The table below lists the minimum direct gap and surface energy of 15 films that contain zinc, calculated with r2SCAN in the unnamed code.

| crystal | crystal structure | film | minimum direct gap (eV) | surface energy (J/m²) |
|---|---|---|---|---|
| ZnHg2TeS2(100) | Imm2 | 8.6 Å | 1.5 | 0.2 |
| ZnCdTe2(010) | Cm | 11.1 Å | 1.9 | 0.3 |
| Zn3Hg2Se5(100) | Imm2 | 8.2 Å | 1.6 | 0.3 |
| K2ZnCdBi2(11-20) | P-6m2 | 9.6 Å | 0.9 | 0.4 |
| Zn2Cd3Se2S3(11-20) | R3m | 8.1 Å | 2.1 | 0.4 |
| MgZnSeS(11-20) | P3m1 | 12.1 Å | 3.0 | 0.4 |
| MgZnSe2(10-10) | R-3m | 6.6 Å | 1.2 | 0.5 |
| ZnAl4As4Se(11-20) | R3m | 8.0 Å | 1.8 | 0.8 |
| Sr2ZnAsP(100) | Cmc2_1 | 8.4 Å | 0.9 | 0.9 |
| MgZn2P2(11-20) | P-3m1 | 5.9 Å | 1.1 | 0.9 |
| TaZn2N3(100) | Cmc2_1 | 14.6 Å | 2.8 | 1.1 |
| MgZn2N2(10-11) | P-3m1 | 7.7 Å | 0.7 | 1.1 |
| Mg2ZnCdO4(11-20) | P3m1 | 6.6 Å | 2.2 | 1.2 |
| ZnAlInO4(11-20) | R3m | 4.9 Å | 1.8 | 1.4 |
| CaZnO2(11-20) | R-3m | 4.8 Å | 1.5 | 1.6 |

At the upper end of the surface energy values is CaZnO2(11-20) with 1.6 J/m². At the lower end is ZnHg2TeS2(100) with 0.2 J/m². Within this table, knowing the minimum direct gap of a crystal tells one little about its surface energy. Averaged over the 3 crystals that contain oxygen, the surface energy is 1.4 J/m². For the rest of the table the mean is 0.6 J/m².